For 14 boron-doped crystals, the distance to the site's neighbours and change in volume per atom were calculated with SevenNet-l3i5 using SevenNet, and the results are collected in the table below.

```
crystal	crystal structure	defect	mean distance to neighbours (Å)	change in volume (%)
Zr6CN3	R3	B-doped, cell of 30 atoms	2.400	1.34
Hf2HC	R-3m	B-doped, cell of 28 atoms	2.332	1.49
HfNbCN	P-6m2	B-doped, cell of 32 atoms	2.310	0.39
TaNb2CN2	C2	B-doped, +2.4% biaxial strain in the (100) plane, cell of 24 atoms	2.301	0.43
TaNbC2	P4/mmm	B-doped, cell of 32 atoms	2.290	0.50
TaNbC	P3m1	B-doped, cell of 27 atoms	2.243	0.48
Si3SnC4	P3m1	B-doped, cell of 32 atoms	2.095	0.33
Ge7C	P-43m	B-doped, cell of 32 atoms	2.081	-0.27
ZrSiC2	R3m	B-doped, +3.6% biaxial strain in the (0001) plane, cell of 28 atoms	2.054	0.77
ZnSb2O4	P4_2/mbc	B-doped, cell of 28 atoms	2.016	-5.25
Ag2GeS3	Cmc2_1	B-doped, cell of 36 atoms	1.975	-3.62
Si3Ge3N8	Imm2	B-doped, cell of 28 atoms	1.750	-2.10
LaCO	C2/m	B-doped, cell of 24 atoms	1.378	0.55
MgO2	Pa-3	B-doped, cell of 48 atoms	1.296	1.49
```

The distance to the site's neighbours ranges from 1.296 Å for B-doped MgO2 up to 2.400 Å for B-doped Zr6CN3. No clear relationship between the change in volume per atom and the distance to the site's neighbours emerges from this table. The 3 crystals that contain oxygen have a mean distance to the site's neighbours of 1.563 Å, against 2.166 Å for the rest.